# Density, lattice parameter a and basal-plane lattice thermal conductivity at 300 K of crystals of space group I-4m2 from calculation

The table lists the density, lattice parameter a and basal-plane lattice thermal conductivity at 300 K of 9 crystals of space group I-4m2, calculated with PET-OMAD-S+D3(BJ) in UPET. The mean atomic mass follows from the formula alone and does not depend on the calculations.

\begin{tabular}{lrrrr}
\hline
crystal & density (g/cm³) & a (Å) & basal-plane lattice thermal conductivity at 300 K (W/(m K)) & mean atomic mass (u) \\
\hline
Al2BAs3 & 4.2 & 3.7252 & 47 & 48.3 \\
Al2GaAs3 & 4.3 & 3.9746 & 36 & 58.1 \\
ZnCd2S3 & 4.8 & 3.9459 & 11 & 64.4 \\
TiGeO4 & 4.7 & 3.6808 & 21 & 30.7 \\
ZnCd2Se3 & 5.8 & 4.1295 & 5 & 87.9 \\
Al2GaSb2As & 4.7 & 4.1826 & 23 & 73.7 \\
Al2InAs3 & 4.6 & 4.0660 & 18 & 65.6 \\
Al2InSb2As & 4.9 & 4.2646 & 10 & 81.2 \\
ZnCd2Te3 & 6.0 & 4.4173 & 5 & 112.2 \\
\hline
\end{tabular}

For the 3 crystals that contain cadmium, the mean basal-plane lattice thermal conductivity at 300 K is 7 W/(m K). The remaining crystals average 26 W/(m K). Crystals with a higher basal-plane lattice thermal conductivity at 300 K tend to have a lower density. Compared with Al2InAs3, Al2GaSb2As has a higher basal-plane lattice thermal conductivity at 300 K (23 W/(m K) against 18 W/(m K)) but a higher density (4.7 g/cm³ against 4.6 g/cm³), contrary to the trend.